## Outward shift of the neighbours, gap between filled and empty levels and defect formation energy for point defects in crystals that contain selenium, as calculated

Calculations with PBE+D3(BJ) in VASP give the outward shift of the neighbours, gap between filled and empty levels and defect formation energy for the 7 point defects in crystals that contain selenium in the table below.

| crystal | crystal structure | defect | mean outward shift of neighbours (Å) | gap between filled and empty levels (eV) | defect formation energy (eV) |
|---|---|---|---|---|---|
| WSeS | P-6m2 | Se vacancy, cell of 23 atoms | -0.08 | 0.69 | 2.8 |
| HfSnSe2S2 | P3m1 | Se-on-S antisite (next to 3 Sn), cell of 24 atoms | 0.02 | 0.63 | 0.2 |
| WMo3Se3S5 | P3m1 | W-on-Mo antisite (site 3 of 3), cell of 36 atoms | 0.00 | 0.61 | 0.3 |
| BiSb3Te4Se2 | R3m | Te vacancy (site 3 of 4), cell of 29 atoms | -0.14 | 0.25 | 1.7 |
| W4TeSe7 | P3m1 | W vacancy (site 2 of 4), cell of 35 atoms | -0.01 | 0.00 | 4.9 |
| Bi4Se3 | R-3m | Se vacancy (3-fold site), cell of 27 atoms | -0.18 | 0.00 | 2.0 |
| WMoSeS3 | P3m1 | Se-on-Mo antisite, cell of 24 atoms | 0.09 | 0.00 | 5.9 |

Of all the crystals in the table, the Se-on-Mo antisite in WMoSeS3 has the largest outward shift of the neighbours, 0.09 Å, and the Se vacancy in Bi4Se3 the smallest, -0.18 Å. The outward shift of the neighbours and the gap between filled and empty levels do not appear to be related in any clear way here. If we take the 4 crystals that contain sulfur, their outward shift of the neighbours averages 0.01 Å. For the rest of the table the average is -0.11 Å.

We consider neutral defects only, with energies for atoms exchanged with the pure elements.